# Mean nearest-neighbour distance and transverse speed of sound across crystals that contain silicon

The rows hold 8 crystals that contain silicon. Their mean nearest-neighbour distance and transverse speed of sound are calculated values, obtained with HISS in the unnamed code. The mean atomic mass is not a calculated result. It follows from the formula.

| crystal | structure | mean nearest-neighbour distance (Å) | transverse speed of sound (km/s) | mean atomic mass (u) |
|---|---|---|---|---|
| Cd2Si | antifluorite | 2.78 | 2.10 | 84.3 |
| MgCuAgSiSe4 | I-4 | 2.38 | 2.13 | 67.5 |
| SiGeSn2O8 | I-4m2 | 1.74 | 3.92 | 38.8 |
| Ca6SiGeO2 | P4/mmm | 2.54 | 4.40 | 37.3 |
| Mg3ZnSi2 | Pn-3m | 2.70 | 4.18 | 32.4 |
| Ca2SiGeO6 | Fm-3m | 1.94 | 5.76 | 27.7 |
| Ti2SiGeO8 | I-4m2 | 1.71 | 4.45 | 27.0 |
| CaSiO3 | cubic perovskite | 1.92 | 6.46 | 23.2 |

No crystal in the table exceeds CaSiO3 in transverse speed of sound, at 6.46 km/s. None falls below Cd2Si, at 2.10 km/s. Where the mean atomic mass is higher, the transverse speed of sound is mostly lower.

Ca6SiGeO2 and Mg3ZnSi2 go against this. Ca6SiGeO2 has the higher mean atomic mass (37.3 u against 32.4 u) but the higher transverse speed of sound (4.40 km/s against 4.18 km/s). Of the crystals, 5 contain oxygen. Their mean transverse speed of sound is 5.00 km/s, against 2.80 km/s for the others.